### Survey of distance to the site's neighbours and change in volume per atom across point defects in crystals that contain phosphorus

This section reports calculated distance to the site's neighbours and change in volume per atom for 10 point defects in crystals that contain phosphorus. All values come from MACE-MPA-0 calculations carried out in MACE 0.3.16.

<table>
<tr><th>crystal</th><th>crystal structure</th><th>defect</th><th>mean distance to neighbours (Å)</th><th>change in volume (%)</th></tr>
<tr><td>TiCu4As2P2</td><td>P4/mmm</td><td>S-doped, cell of 36 atoms</td><td>2.542</td><td>-0.3</td></tr>
<tr><td>AlInP2</td><td>P3m1</td><td>S-doped, cell of 36 atoms</td><td>2.573</td><td>-0.2</td></tr>
<tr><td>Ga4As3P</td><td>R3m</td><td>Zn-doped, −0.5% biaxial strain in the (0001) plane, cell of 32 atoms</td><td>2.433</td><td>0.1</td></tr>
<tr><td>Y3BePS4</td><td>P-43m</td><td>Si-doped, cell of 36 atoms</td><td>3.032</td><td>0.3</td></tr>
<tr><td>TaNbP2</td><td>Pmm2</td><td>12.5% Hf</td><td>2.557</td><td>0.9</td></tr>
<tr><td>GaInP2</td><td>Cm</td><td>Se-doped, cell of 36 atoms</td><td>2.540</td><td>1.0</td></tr>
<tr><td>Ga2PN</td><td>P3m1</td><td>11.1% S, −2% biaxial strain in the (0001) plane</td><td>2.419</td><td>1.1</td></tr>
<tr><td>GaIn3P4</td><td>Amm2</td><td>12.5% Se</td><td>2.713</td><td>1.5</td></tr>
<tr><td>AlP</td><td>zinc blende</td><td>6.25% Te</td><td>2.664</td><td>2.2</td></tr>
<tr><td>B2PN</td><td>Cm</td><td>8.33% Zn</td><td>2.074</td><td>12.1</td></tr>
</table>

At 3.032 Å, the distance to the site's neighbours of Si-doped Y3BePS4 exceeds that of every other entry, and at 2.074 Å, the distance to the site's neighbours of B2PN with 8.33% Zn is below all the rest. The change in volume per atom and the distance to the site's neighbours do not appear to be related in any consistent way here.